Defect formation energy, gap between filled and empty levels and maximum shift of a host atom of oxygen interstitials

For each of 21 oxygen interstitials, the defect formation energy, gap between filled and empty levels and maximum shift of a host atom were calculated with PBEsol in the unnamed code and entered in the table below.

| crystal | crystal structure | defect | defect formation energy (eV) | gap between filled and empty levels (eV) | max. shift of a host atom (Å) |
|---|---|---|---|---|---|
| LuYSi2O7 | C2 | O interstitial, cell of 34 atoms | 1.4 | 4.285 | 0.966 |
| MgO | rock salt | O interstitial, cell of 55 atoms | 8.1 | 4.003 | 0.695 |
| ZrO2 | P4_2/mnm | O interstitial, cell of 25 atoms | 1.1 | 3.640 | 0.506 |
| LaCl3 | P6_3/m | O interstitial, cell of 25 atoms | 0.6 | 3.287 | 0.855 |
| SiGe3N4O2 | P1 | O interstitial, cell of 31 atoms | 0.8 | 3.053 | 0.524 |
| ScAlN2 | P3m1 | O interstitial, cell of 37 atoms | -0.6 | 2.927 | 0.634 |
| HfSiO4 | Pmn2_1 | O interstitial, cell of 49 atoms | 1.8 | 2.794 | 0.794 |
| TiO2 | I4_1/amd | O interstitial, cell of 31 atoms | 1.1 | 2.383 | 0.697 |
| SnSiO4 | Pc | O interstitial, cell of 25 atoms | 1.2 | 2.036 | 0.768 |
| CsIO3 | R3m | O interstitial, cell of 36 atoms | 1.3 | 1.942 | 0.451 |
| SiC | P6_3mc | O interstitial, cell of 49 atoms | 0.9 | 1.436 | 0.470 |
| NaV3O8 | P2_1/m | O interstitial, cell of 49 atoms | 0.7 | 1.341 | 0.715 |
| Y2ScGaN4 | R3m | O interstitial, cell of 33 atoms | -0.2 | 0.558 | 0.487 |
| In2O3 | Pbca | O interstitial, cell of 41 atoms | 1.7 | 0.549 | 0.673 |
| LiLa2FeO6 | R-3 | O interstitial, cell of 41 atoms | 1.7 | 0.548 | 0.517 |
| Mg3BiSb | P3m1 | O interstitial, −0.8% biaxial strain in the (0001) plane, cell of 46 atoms | -3.2 | 0.337 | 0.838 |
| LuTlSe2 | R-3m | O interstitial, cell of 29 atoms | -1.3 | 0.265 | 1.092 |
| ZnCdO2 | Pmn2_1 | O interstitial, cell of 33 atoms | 1.3 | 0.130 | 0.770 |
| Cd6SnO8 | Fm-3m | O interstitial, cell of 31 atoms | 1.4 | 0.000 | 1.075 |
| Ag2BiO3 | Pc | O interstitial, cell of 25 atoms | 0.8 | 0.000 | 0.869 |
| PbO2 | Pbcn | O interstitial, cell of 25 atoms | 3.0 | 0.000 | 0.451 |

The O interstitial in SnSiO4 and the O interstitial in ZnCdO2 are close in maximum shift of a host atom, at 0.768 Å and 0.770 Å, yet distinctly apart in gap between filled and empty levels, at 2.036 eV and 0.130 eV. Ordering the crystals by maximum shift of a host atom does not bring the gap between filled and empty levels into any recognisable order. The 5 crystals that contain silicon have a mean gap between filled and empty levels of 2.721 eV, the remainder one of 1.369 eV.

The defects are neutral, and their energies refer to atoms exchanged with the pure elements.